Table of density of states near the Fermi level and work function for films that contain titanium

For 10 films that contain titanium, the density of states near the Fermi level and work function were calculated with PBEsol. The calculations were run in CP2K, and the results are collected in the table. Prior to these calculations, the structures were relaxed with PBE.

```
crystal,crystal structure,film,DOS within 0.2 eV of the Fermi level (states/eV per atom),work function (eV)
TiNbGe4(110),F222,6.6 Å,0.530,4.50
TiMoN2(10-10),P-3m1,7.4 Å,0.578,4.45
TiPdGe(10-10),P-62m,15.4 Å,0.752,4.33
TiZnNiCu(110),P4mm,4.3 Å,0.969,4.33
Ti2CN(10-10),R-3m,4.4 Å,0.756,4.29
HfTiSi4(110),F222,8.5 Å,0.613,4.21
TiW2(100),Fmmm,9.5 Å,1.180,4.12
TiTa2(001),–,"10 Å, Ti at the surface",1.370,3.27
Zr2TiC3(001),Immm,19.5 Å,0.259,3.25
TiN(110),rock salt,7.5 Å,0.495,3.13
```

The highest density of states near the Fermi level in the table is found for TiTa2(001) (1.370 states/eV per atom), the lowest for Zr2TiC3(001) (0.259 states/eV per atom). No clear relation between work function and density of states near the Fermi level is seen in this table. TiTa2(001) and Zr2TiC3(001) have nearly the same work function (3.27 eV and 3.25 eV) but clearly different density of states near the Fermi level values (1.370 states/eV per atom and 0.259 states/eV per atom).